**Crystals of space group P-1 compared by volume per atom and net spin moment per atom**

We calculated the volume per atom and net spin moment per atom of 7 crystals of space group P-1 with rVV10, using the unnamed code, and collect the values below.

```json
[
  {"crystal": "CoAuH4O4", "volume per atom (Å³)": 10.0, "net moment per atom (μB)": 0.181},
  {"crystal": "FeC2S2N2", "volume per atom (Å³)": 15.6, "net moment per atom (μB)": 0.000},
  {"crystal": "MnSb2F12", "volume per atom (Å³)": 13.9, "net moment per atom (μB)": 0.333},
  {"crystal": "TiVMo2S8", "volume per atom (Å³)": 18.4, "net moment per atom (μB)": 0.082},
  {"crystal": "CoCuH4O4", "volume per atom (Å³)": 8.3, "net moment per atom (μB)": 0.400},
  {"crystal": "VCuH4O4", "volume per atom (Å³)": 9.6, "net moment per atom (μB)": 0.200},
  {"crystal": "NiCuH4O4", "volume per atom (Å³)": 8.1, "net moment per atom (μB)": 0.300}
]
```

The table shows a tendency for the volume per atom to drop as the net spin moment per atom rises. An exception appears between MnSb2F12 (net spin moment per atom 0.333 μB, volume per atom 13.9 Å³) and VCuH4O4 (net spin moment per atom 0.200 μB, volume per atom 9.6 Å³). The net spin moment per atom is larger for MnSb2F12, but its volume per atom is larger.